### Crystals of space group P2_1/m: shear modulus and lattice parameter b

Values of shear modulus and lattice parameter b for 9 crystals of space group P2_1/m. They were calculated in the unnamed code with PBE+D3(BJ).

```
crystal,shear modulus (GPa),b (Å)
CdBiBrO2,17.1,4.2037
Ga3InSe4,17.3,3.8281
ZnSn2O3,18.3,4.0525
CdBiClO2,18.7,4.1903
BiSbS3,21.1,3.9436
GeSnSe2S2,22.2,3.6390
BiSbTe2Se,22.4,4.2611
BiSbTe3,23.7,4.3272
SiGeSe2S2,24.7,3.3976
```

In this table, lattice parameter b and shear modulus show no clear relation. For shear modulus, the top value is 24.7 GPa, for SiGeSe2S2. The bottom value is 17.1 GPa, for CdBiBrO2. Crystals that contain oxygen number 3. On average their shear modulus is 18.0 GPa. For the remaining crystals it is 21.9 GPa.